This table gives calculated values of the change in volume per atom and distance to the site's neighbours for 11 point defects in crystals that contain bismuth. All values come from PBE calculations run in Quantum ESPRESSO.

| crystal | crystal structure | defect | change in volume (%) | mean distance to neighbours (Å) |
|---|---|---|---|---|
| Ca4InBi | P4mm | Hf-doped, cell of 24 atoms | -3.892 | 3.686 |
| K2AgBi | Cmcm | 25% Ge | -2.511 | 2.582 |
| LuBi2ClO4 | P4/mmm | 12.5% Ti | -1.583 | 1.938 |
| InBi | P4/nmm | 12.5% Sn, +0.5% biaxial strain in the (001) plane | -1.330 | 3.234 |
| Y2Pt2BiSb | R3m | Si-doped, cell of 24 atoms | -1.084 | 2.735 |
| Bi7Sb | R3m | 3.57% Ge | -0.853 | 2.881 |
| YPtBi | half-Heusler | Sb-doped, cell of 24 atoms | -0.700 | 2.856 |
| Bi | R-3m | 3.12% Pb | 0.012 | 3.144 |
| BaLiBi | P-62m | 11.1% Cd | 0.642 | 3.635 |
| PtBi2 | Pa-3 | 12.5% Zn | 0.899 | 2.889 |
| Cs2BiSbO4 | C2 | 6.25% N | 1.065 | 2.014 |

With 3.686 Å, the distance to the site's neighbours of Hf-doped Ca4InBi is the largest in this table. The distance to the site's neighbours of LuBi2ClO4 with 12.5% Ti, 1.938 Å, is the smallest. The distance to the site's neighbours does not follow the change in volume per atom in any clear way here.